# Computed bulk modulus and minimum optical phonon frequency for crystals that contain potassium

The following table contains calculated bulk modulus and minimum optical phonon frequency for 10 crystals that contain potassium. The calculations were done with PET-OMAD-S in UPET.

```
crystal           structure  bulk modulus (GPa)  min. optical phonon at Γ (cm⁻¹)
K2W3O9                P-3m1                 218                           167.61
KMgF3      cubic perovskite                  72                           139.43
KN3                  P4/mmm                  23                            92.40
KAu3IN                 P3m1                  23                            34.89
KNaPdH4               I-4m2                  18                            87.12
K4AlAgSn2              C2/m                  15                            29.90
K5PS4Cl2               Amm2                  15                            44.72
K4ZnSbAs                R3m                  14                            25.19
K2IBr                P4/mmm                  13                            32.56
K4CdBi2                R-3m                  11                            20.19
```

Of the crystals in the table, K2W3O9 has the highest minimum optical phonon frequency (167.61 cm⁻¹) and K4CdBi2 the lowest (20.19 cm⁻¹). In general, the bulk modulus is higher where the minimum optical phonon frequency is higher, though not in every case. This does not hold for KNaPdH4 and KAu3IN. Although the minimum optical phonon frequency of KNaPdH4 is higher (87.12 cm⁻¹ compared with 34.89 cm⁻¹), its bulk modulus of 18 GPa is lower than the 23 GPa of KAu3IN.